PBE calculations in the unnamed plane-wave code gave the band gap, formation energy and density listed here for 13 crystals of space group P2_1/m that contain oxygen. With PBE, volumes tend to come out slightly too large and densities correspondingly slightly too low.

| crystal | band gap (eV) | formation energy (eV/atom) | density (g/cm³) |
|---|---|---|---|
| Y2Si2O7 | 5.2 | -3.2152 | 3.960 |
| MgZn2O3 | 1.7 | -1.7438 | 5.633 |
| RbPH2O4 | 5.0 | -1.8204 | 2.679 |
| CsPH2O4 | 5.1 | -1.8307 | 3.084 |
| BeAl2O4 | 4.4 | -2.8810 | 2.847 |
| TaVO5 | 1.6 | -2.5352 | 5.577 |
| Y2O3 | 2.9 | -3.4866 | 5.384 |
| BeGa2O4 | 2.6 | -2.0549 | 4.332 |
| WMoO6 | 0.2 | -2.0432 | 5.382 |
| InAg2AuO2 | 0.0 | -0.1775 | 7.696 |
| Zr2N2O | 1.0 | -2.0289 | 5.819 |
| NaBiO2 | 1.5 | -1.2338 | 5.739 |
| BeAlGaO4 | 3.4 | -2.4609 | 3.626 |

The density ranged from 2.679 g/cm³ for RbPH2O4 to 7.696 g/cm³ for InAg2AuO2. Where the density was higher, the band gap was mostly smaller. Y2Si2O7 and BeAl2O4 did not fit the tendency. Y2Si2O7 had the higher density, 3.960 g/cm³ against 2.847 g/cm³, and still the larger band gap, 5.2 eV against 4.4 eV.